# Calculated values: elastic constant C12, elastic constant C33 and mean nearest-neighbour distance of crystals that contain lead

Calculations with PET-OMat-S, performed in UPET 0.3.1, provide the elastic constant C12, elastic constant C33 and mean nearest-neighbour distance of the 21 crystals that contain lead shown below. The mean atomic mass is not a calculated result but follows directly from the chemical formula.

| crystal | structure | C12 (GPa) | mean atomic mass (u) | C33 (GPa) | mean nearest-neighbour distance (Å) |
|---|---|---|---|---|---|
| Si2Ge2PbC5 | R3m | 67.97 | 46.9 | 412.22 | 1.96 |
| Al2SnPbO6 | P4/mmm | 166.87 | 47.6 | 280.99 | 2.02 |
| Na2Al2SiPb | P4mm | 30.88 | 55.9 | 44.15 | 2.85 |
| PbC3 | P-4m2 | 80.97 | 60.8 | 177.02 | 1.87 |
| Si6SnPb | R3m | 40.86 | 61.8 | 122.19 | 2.46 |
| Fe4Si3Pb | R3 | 83.70 | 64.4 | 220.51 | 2.35 |
| BePbS2 | P4/mmm | 56.66 | 70.1 | 135.54 | 2.74 |
| Mn2Al2GaPb | P4mm | 66.05 | 73.5 | 176.59 | 2.61 |
| ZnPbS2 | R-3m | 60.02 | 84.2 | 109.96 | 2.70 |
| TiCo6Si3Pb3 | P3m1 | 119.64 | 85.2 | 318.12 | 2.48 |
| KPb2Br5 | I4/mcm | 15.83 | 106.6 | 16.65 | 3.05 |
| HgPb3S4 | R-3m | 135.78 | 118.8 | 76.69 | 2.93 |
| FePb2TeSe2 | P3m1 | 33.63 | 126.0 | 78.70 | 2.91 |
| Pb5Se4S | R-3m | 24.29 | 138.4 | 63.04 | 3.08 |
| SnPbTe2 | R-3m | 18.68 | 145.3 | 53.13 | 3.23 |
| GeSnPb2 | P3m1 | 20.28 | 151.4 | 64.81 | 2.81 |
| Pt6Si2Pb | P-6 | 177.08 | 159.3 | 197.54 | 2.53 |
| La2Pb | P6_3/mmc | 43.87 | 161.7 | 87.34 | 3.37 |
| YCoPb5 | P4/mmm | 54.44 | 169.1 | 67.95 | 3.02 |
| GaPb6Bi | R-3m | 31.98 | 190.2 | 33.82 | 3.38 |
| AgAuPb6 | R-3m | 48.89 | 193.5 | 47.33 | 3.22 |

The highest elastic constant C33 belongs to Si2Ge2PbC5 (412.22 GPa), the lowest to KPb2Br5 (16.65 GPa). Across the table, the mean nearest-neighbour distance is usually smaller where the elastic constant C33 is higher. Compared with Na2Al2SiPb, La2Pb has a higher elastic constant C33 (87.34 GPa versus 44.15 GPa) but a larger mean nearest-neighbour distance (3.37 Å versus 2.85 Å), contrary to the general pattern.